Band gaps of crystals that contain sulfur

Using r2SCAN in VASP, we calculated the band gaps of 9 crystals that contain sulfur, and the results are listed below. For the record, PBE+D3(BJ) was used to relax the crystal structures before these values were calculated. Unlike the other columns, the mean atomic mass comes straight from the formula rather than from the calculations.

| crystal | structure | mean atomic mass (u) | band gap (eV) |
|---|---|---|---|
| LiScS2 | P3m1 | 29.0 | 0.886 |
| Ge3Se2S4 | P-3m1 | 56.0 | 0.000 |
| ZrSnS4 | P-3m1 | 56.4 | 1.059 |
| HfNb3S8 | P2/m | 59.5 | 0.000 |
| SnS2 | I-42d | 60.9 | 2.025 |
| VSnSe2S2 | Pm | 65.3 | 0.000 |
| WSnS4 | P-3m1 | 71.8 | 0.000 |
| ZrSnSe3S | Cm | 79.8 | 0.615 |
| HfSnSe3S | P3m1 | 94.4 | 0.558 |

No clear pattern connects band gap with mean atomic mass across the table.